# Table of density, Poisson's ratio and longitudinal speed of sound for elemental crystals

The table lists the density, Poisson's ratio and longitudinal speed of sound of 9 elemental crystals, which we calculate with PBE+D3(BJ) in CP2K 2026.2.

```
crystal       density (g/cm³)  Poisson's ratio  longitudinal speed of sound (km/s)
Sn (I4/mmm)              7.21           0.3957                                 3.0
Se (P3_221)              5.38           0.2074                                 3.2
Te (P3_221)              6.47           0.2319                                 3.3
Sn (diamond)             5.48           0.2567                                 3.5
Sb (bcc)                 7.61           0.3291                                 3.6
Ag (fcc)                10.63           0.3518                                 3.9
Ge (diamond)             5.18           0.1957                                 4.9
Li (hcp)                 0.61           0.3264                                 6.2
C (diamond)              3.54           0.0680                                18.1
```

The Poisson's ratio is highest for Sn (I4/mmm), at 0.3957, and lowest for C, at 0.0680. In most cases, a higher Poisson's ratio goes with a higher density.

The tendency does not hold for Li and Se. Although Li has the higher Poisson's ratio of the two, 0.3264 against 0.2074, its density of 0.61 g/cm³ is lower than the 5.38 g/cm³ of Se. A close match in Poisson's ratio (0.3291 for Sb, 0.3264 for Li) does not carry over to the density, which is 7.61 g/cm³ for Sb and 0.61 g/cm³ for Li.